Calculations with LDA, performed in SIESTA, provide the density of states near the Fermi level and maximum atomic spin moment of the 8 crystals that contain cobalt gathered in the following table. The geometries were taken from an earlier relaxation with PBEsol.

```
crystal            DOS within 0.2 eV of the Fermi level (states/eV per atom)  max. spin moment of an atom (μB)
Co6CuPd (Pmm2)                                                         0.984                             1.596
Fe6CoGe (P4/mmm)                                                       0.856                             2.388
FeCo2Ni (P3m1)                                                         1.008                             2.172
Al4Co2NiIr (Pmm2)                                                      0.577                             0.001
Co6Cu (R-3m)                                                           1.044                             1.563
NbCoCu (Imma)                                                          1.306                             0.000
Fe4CoPd (Pm)                                                           0.919                             2.698
MnCo2Pt5 (Cmmm)                                                        1.219                             3.444
```

There is no evident connection here between the maximum atomic spin moment and the density of states near the Fermi level. Averaged over the 3 crystals that contain iron, the maximum atomic spin moment is 2.419 μB, while the remaining crystals average 1.321 μB. In terms of maximum atomic spin moment, the table spans from NbCoCu, at 0.000 μB, up to MnCo2Pt5, at 3.444 μB.